The table below lists the electron affinity, minimum direct gap and ionisation energy of 16 films with (100) faces, as calculated with HSE06@PBE in GPAW 26.7.0. The crystal structures used here had previously been relaxed with PBE.

```
crystal           crystal structure                    film  electron affinity (eV)  minimum direct gap (eV)  ionisation energy (eV)
Sr2MgB2O6(100)                 C2/m                   8.0 Å                    0.97                     4.77                    5.74
Cs2TeC2SN2(100)                   –  8 Å, Te at the surface                    1.35                     4.34                    5.69
NaLiC2(100)                    Imm2                   6.1 Å                    1.40                     4.49                    5.85
ZrO2(100)                  P4_2/nmc                  10.9 Å                    1.68                     5.52                    7.16
ZrHfO4(100)                    Pmmn                   7.2 Å                    1.70                     5.53                    7.17
SrI2(100)                      Pnma                   6.3 Å                    2.13                     4.91                    7.04
LiBeAs(100)                  P4/nmm                   9.4 Å                    2.85                     2.04                    4.55
HfO2(100)                  P4_2/mnm                   4.9 Å                    3.07                     5.95                    8.93
Ta2O5(100)                     Cmmm                   3.9 Å                    3.20                     4.88                    7.99
Si3Ge(100)                     P2/m         6.4 Å, H-capped                    3.21                     2.08                    5.20
Mg2ClF3(100)                      –  9 Å, Cl at the surface                    3.54                     4.69                    8.22
Pb3TeSe2(100)                  Immm                   8.9 Å                    3.62                     1.28                    4.90
Al2InP3(100)                   Imm2                   8.0 Å                    3.84                     2.52                    6.08
Al2GaP2N(100)                 I-4m2                   5.5 Å                    4.44                     1.30                    5.37
Al3Ga2As3P2(100)               Imm2                   6.0 Å                    4.78                     1.26                    5.79
SnCO4(100)                      I-4                   9.7 Å                    5.96                     3.90                    9.70
```

A higher ionisation energy is generally accompanied by a larger minimum direct gap in this table. The tendency does not hold in every case. Compare SnCO4(100) and SrI2(100): the former has the higher ionisation energy (9.70 eV against 7.04 eV), but its minimum direct gap is smaller (3.90 eV against 4.91 eV).

A second exception is found in Al3Ga2As3P2(100) and Si3Ge(100): Al3Ga2As3P2(100) has the higher ionisation energy (5.79 eV against 5.20 eV), yet its minimum direct gap of 1.26 eV is smaller than that of Si3Ge(100), which is 2.08 eV. The largest minimum direct gap in the table belongs to HfO2(100) (5.95 eV), the smallest to Al3Ga2As3P2(100) (1.26 eV).